Band gap, density and volume per atom for a set of crystals that contain arsenic

This table collects calculated band gap, density and volume per atom for 11 crystals that contain arsenic. The calculations were carried out in VASP 6.6.1 with MS2.

| crystal | structure | band gap (eV) | density (g/cm³) | volume per atom (Å³) |
|---|---|---|---|---|
| Nb4As2O | P-6m2 | 0.0 | 7.72 | 16.5 |
| AlBAs2 | R3m | 0.9 | 4.29 | 18.2 |
| GaInAsN | R3m | 0.0 | 6.04 | 18.8 |
| BaFe2As2 | I4/mmm | 0.0 | 6.97 | 19.0 |
| GaInAs2 | P-4m2 | 0.2 | 5.47 | 25.4 |
| Al3GaSb2As2 | Pm | 1.1 | 4.38 | 25.8 |
| In2AsP | R3m | 0.4 | 5.16 | 27.0 |
| Tl3AsSe3 | R3m | 0.6 | 7.63 | 28.7 |
| Ca2AsCl | P3m1 | 2.0 | 2.62 | 30.2 |
| In2SbAs | R3m | 0.0 | 5.63 | 31.4 |
| CaCdAsI | Pmm2 | 1.4 | 3.84 | 38.3 |

If the table is split into the 4 crystals that contain indium and the remainder, the mean band gap is 0.2 eV for the first group and 0.9 eV for the second. Broadly speaking, the density falls as the band gap rises, though there are some exceptions. One exception concerns Tl3AsSe3 and In2SbAs. The band gap is larger for Tl3AsSe3 (0.6 eV) than for In2SbAs (0.0 eV), while the density of Tl3AsSe3, at 7.63 g/cm³, is higher than that of In2SbAs, at 5.63 g/cm³.

These results do not show whether all of the crystals can be made in practice, and some of them have only been proposed on paper.